**Density of states near the Fermi level, mean nearest-neighbour distance and Fermi velocity for a set of crystals of space group P-4m2**

The following values of density of states near the Fermi level, mean nearest-neighbour distance and Fermi velocity were calculated for 8 crystals of space group P-4m2 with PBE, using GPAW 26.7.0. The mean atomic mass is not a calculated result but follows from the formula.

| crystal | DOS within 0.2 eV of the Fermi level (states/eV per atom) | mean nearest-neighbour distance (Å) | mean atomic mass (u) | mean Fermi velocity (×10⁵ m/s) |
|---|---|---|---|---|
| Cu2NF | 0.3 | 1.96 | 40.02 | 3.40 |
| Si2GeC | 0.2 | 2.09 | 35.20 | 4.80 |
| Mo2GeC | 0.6 | 2.13 | 69.14 | 3.74 |
| Cu2PF | 0.3 | 2.21 | 44.27 | 5.89 |
| Cu2AsF | 0.3 | 2.23 | 55.25 | 6.04 |
| GaSbAs2 | 0.5 | 2.60 | 85.33 | 4.83 |
| InAuSb2 | 0.5 | 2.74 | 138.83 | 6.42 |
| GePb3 | 0.3 | 2.87 | 173.56 | 6.24 |

The Fermi velocity is mostly higher where the mean nearest-neighbour distance is larger, though not in every case. Mo2GeC and Si2GeC run against this tendency: Mo2GeC has the larger mean nearest-neighbour distance (2.13 Å against 2.09 Å), yet its Fermi velocity is lower (3.74 ×10⁵ m/s against 4.80 ×10⁵ m/s). Of the crystals listed, InAuSb2 has the highest Fermi velocity (6.42 ×10⁵ m/s) and Cu2NF the lowest Fermi velocity (3.40 ×10⁵ m/s). Down one group of the periodic table, the series Cu2NF 3.40 ×10⁵ m/s, Cu2PF 5.89 ×10⁵ m/s, Cu2AsF 6.04 ×10⁵ m/s shows a Fermi velocity that rises step by step.